Crystals of four elements: band gap and mean nearest-neighbour distance

The following table contains the band gap and mean nearest-neighbour distance of 15 crystals of four elements. All values are calculated, using TM in VASP.

| crystal | structure | band gap (eV) | mean nearest-neighbour distance (Å) |
|---|---|---|---|
| Zr2SiGeO8 | I-4m2 | 4.72 | 1.7657 |
| Ac2PH2Br | P-3m1 | 1.55 | 2.6945 |
| MgZrInIr | F-43m | 0.78 | 2.8444 |
| PtIrWMo | Pmmm | 0.00 | 2.7258 |
| MgZrTlIr | F-43m | 0.69 | 2.8629 |
| Ac2AsH2Br | P-3m1 | 1.44 | 2.7179 |
| Ta2NbVN4 | Pmm2 | 0.00 | 2.1720 |
| Ga2CuAgSe4 | I-4 | 0.45 | 2.4383 |
| Ba2ScHfO6 | Fm-3m | 0.00 | 2.2527 |
| Ba2ZrTiSe6 | Fm-3m | 0.00 | 2.7415 |
| AlIn3As3N | P3m1 | 0.00 | 2.3958 |
| Ca2ZrTiO6 | P4/mmm | 1.82 | 2.1211 |
| Ba2ZrPbO6 | Fm-3m | 2.48 | 2.2756 |
| ZrHf3CN3 | Amm2 | 0.00 | 2.2564 |
| In2Au2SnSb | P-4m2 | 0.00 | 2.8577 |

Comparing the mean nearest-neighbour distance with the band gap across the table reveals no clear pattern. With values of 2.2527 Å and 2.2756 Å, Ba2ScHfO6 and Ba2ZrPbO6 hardly differ in mean nearest-neighbour distance. Their band gap, however, is 0.00 eV and 2.48 eV respectively.